## Calculated minimum direct gaps for crystals that contain sulfur

For 12 crystals that contain sulfur, the minimum direct gaps were calculated with HSE06 using PySCF. The values are given below. Geometries were taken from a previous relaxation with PBE+D3(BJ). The column with the mean atomic mass is derived from the formula, not from the calculated results.

| crystal | structure | mean atomic mass (u) | minimum direct gap (eV) |
|---|---|---|---|
| Hf2Se3S | P3m1 | 104 | 1.988 |
| HfSeS | P3m1 | 97 | 2.424 |
| HfSeS | P-3m1 | 97 | 1.724 |
| Mo2TeSe2S | P3m1 | 85 | 1.189 |
| ZrSnSe3S | P3m1 | 80 | 1.542 |
| Mo2TeSeS2 | P3m1 | 77 | 0.693 |
| SnSeS | Cc | 77 | 2.004 |
| MoSeS | P6_3mc | 69 | 2.139 |
| AlPTe2S2 | C2 | 63 | 1.052 |
| TiSnS4 | P3m1 | 49 | 1.306 |
| Al4TeSeS2 | P3m1 | 47 | 1.934 |
| Al2SeS | P3m1 | 41 | 3.173 |

In terms of minimum direct gap, Al2SeS comes out on top with 3.173 eV, and Mo2TeSeS2 at the bottom with 0.693 eV. The values of minimum direct gap show no clear dependence on mean atomic mass here. The 4 crystals that contain tellurium have a mean minimum direct gap of 1.217 eV. For the remaining crystals it is 2.038 eV.